# Formation energy, lattice parameter a and elastic constant C11 across crystals of space group P-43m that contain selenium

The table lists the formation energy, lattice parameter a and elastic constant C11 of 12 crystals of space group P-43m that contain selenium, which we calculate with MACE-MPA-0 in MACE.

```
crystal     formation energy (eV/atom)  a (Å)  C11 (GPa)
Rb4HfSe4                       -1.2464   6.96         29
Rb4ZrSe4                       -1.2444   6.99         29
NaLi3TiSe4                     -1.2172   6.20         44
Rb4TiSe4                       -1.1943   6.92         29
Mg4TeSe3                       -1.1579   6.13         60
Zr3TiSe8                       -1.0303   6.59        122
Zn4SeS3                        -0.7846   5.52         89
NaHfCu3Se4                     -0.7107   6.02         68
K4SeS4                         -0.6760   6.59         32
Rb4SeS4                        -0.6754   6.86         26
Zn4TeSe3                       -0.6437   5.87         72
Cu3AsSe4                       -0.1454   5.63         66
```

- Of all crystals listed, Zr3TiSe8 shows the highest elastic constant C11, at 122 GPa, while Rb4SeS4 shows the lowest, at 26 GPa.
- The data show a broad trend in which the lattice parameter a is smaller where the elastic constant C11 is higher.
- The tendency does not hold for Zr3TiSe8 and Cu3AsSe4. With an elastic constant C11 of 122 GPa, Zr3TiSe8 exceeds Cu3AsSe4 (66 GPa) in this respect, but its lattice parameter a of 6.59 Å is larger than that of Cu3AsSe4, which is 5.63 Å.
- The comparison of Rb4HfSe4 with Rb4SeS4 yields another exception. Here Rb4HfSe4 shows the higher elastic constant C11, 29 GPa against 26 GPa, and nonetheless its lattice parameter a is larger, 6.96 Å against 6.86 Å.
- For the 4 crystals that contain rubidium, we find a mean elastic constant C11 of 28 GPa. The remaining crystals average 69 GPa.